### Crystals that contain titanium: density and density of states near the Fermi level

For 9 crystals that contain titanium, the table gives the density and density of states near the Fermi level. These are calculated values, obtained with PBEsol in Quantum ESPRESSO.

| crystal | density (g/cm³) | DOS within 0.2 eV of the Fermi level (states/eV per atom) |
|---|---|---|
| TiAl (CsCl type) | 3.956 | 1.17 |
| TiVC2 (P-6m2) | 4.647 | 0.35 |
| SrTi3O6 (P4/mmm) | 4.792 | 0.45 |
| Ti3Zn (Pmm2) | 5.486 | 1.03 |
| Ti3CdC (Pm-3m) | 6.049 | 0.71 |
| Ti2GaRh (Pmmm) | 7.574 | 1.01 |
| TiTc (CsCl type) | 8.395 | 0.81 |
| Ti2AgPt (P4/mmm) | 10.574 | 1.23 |
| Hf2TiCN2 (I4mm) | 11.120 | 0.31 |

For these crystals, the density does not rise or fall in any regular way with the density of states near the Fermi level. The density is highest for Hf2TiCN2, at 11.120 g/cm³, and lowest for TiAl, at 3.956 g/cm³.